Calculated values of work function, surface energy and mean nearest-neighbour distance for 14 films with (010) faces follow. All runs used PBEsol in Quantum ESPRESSO 7.5.

```
crystal        crystal structure    film  work function (eV)  surface energy (J/m²)  mean nearest-neighbour distance (Å)
Sr2Si(010)                  Pnma   5.1 Å                2.19                   0.49                               3.0333
LaAu(010)                   Cmcm  22.7 Å                2.78                   0.81                               3.0964
LaSi(010)                   Pnma   7.9 Å                2.95                   1.03                               2.7431
HfTiN2(010)                 C2/m   9.3 Å                3.05                   2.90                               2.0810
Ti2NbCN2(010)               Imm2   6.4 Å                3.24                   1.61                               2.0677
Ti2VCN2(010)                Immm   8.3 Å                3.42                   1.54                               1.9971
ScVB2(010)                P2_1/m   6.1 Å                3.66                   2.92                               1.9919
TiAs2(010)                  Pnnm   9.8 Å                4.70                   1.18                               2.5374
SiGe2C(010)                   Cm   7.9 Å                4.78                   1.07                               2.0468
Pt2SiGe(010)              P2_1/m   7.3 Å                4.81                   1.52                               2.3942
PdPtGe2(010)              Pmn2_1   5.7 Å                4.83                   1.52                               2.4844
TiIrSi2(010)              P2_1/m   4.0 Å                4.92                   1.68                               2.4838
AgAu2(010)                  Immm   4.1 Å                5.19                   1.21                               2.8159
TiIrO4(010)               P2_1/c   6.9 Å                6.55                   1.59                               1.8749
```

Crystals with a higher surface energy mostly have a smaller mean nearest-neighbour distance. TiIrSi2(010) runs against this: its surface energy is higher than that of SiGe2C(010) (1.68 J/m² against 1.07 J/m²), but its mean nearest-neighbour distance is larger (2.4838 Å against 2.0468 Å). ScVB2(010) has the highest surface energy in the table (2.92 J/m²), and Sr2Si(010) has the lowest (0.49 J/m²).